## Crystals of three elements and their calculated elastic constant C11, formation energy and Young's modulus

For 17 crystals of three elements, the elastic constant C11, formation energy and Young's modulus listed in the table are results of calculations carried out with SevenNet 0.13.0 at the SevenNet-l3i5+D3(BJ) level.

```
crystal           C11 (GPa)  formation energy (eV/atom)  Young's modulus (GPa)
HfGe5N8 (R-3m)        406.9                     −0.3251                  309.5
Sc4InN5 (I4/mmm)      380.9                     −1.6516                  312.1
HfSiC2 (R3m)          278.1                     −0.0661                  136.0
Ga2InN3 (P6_3mc)      257.7                     −0.3514                  186.2
BaZrO3 (I4/mcm)       248.6                     −3.3205                  176.3
ScAuO2 (R-3m)         176.7                     −2.2455                   94.3
La5ScO9 (R3)          167.6                     −3.5002                   78.6
TiSnO3 (P4mm)         154.0                     −2.3388                   94.1
In2CS (R3m)           142.3                      0.1194                   82.3
In5AsP4 (R3m)         115.0                     −0.1732                   86.0
TiSiS4 (P-4m2)         99.0                     −0.8812                   37.8
Ga3InS4 (P3m1)         89.1                     −0.6710                   34.1
MgZnSe2 (R3m)          77.6                     −0.9290                   40.0
MgZnSe2 (P3m1)         73.4                     −0.9259                   41.2
GaInSe2 (P-6m2)        65.0                     −0.5047                   32.1
HgCdSe2 (P6_3mc)       64.3                     −0.3575                   30.8
ZnSnSe2 (R3m)          58.4                     −0.3801                   25.1
```

The highest Young's modulus in the set belongs to Sc4InN5 (312.1 GPa), and the lowest to ZnSnSe2 (25.1 GPa). On the whole, the Young's modulus and the elastic constant C11 rise together: where the Young's modulus is higher, the elastic constant C11 is usually higher too. A counterexample is provided by In5AsP4, whose Young's modulus is higher than that of La5ScO9 (86.0 GPa against 78.6 GPa) while its elastic constant C11 is lower (115.0 GPa against 167.6 GPa). The 3 crystals that contain nitrogen have a mean Young's modulus of 269.3 GPa, compared with 70.6 GPa for the remainder.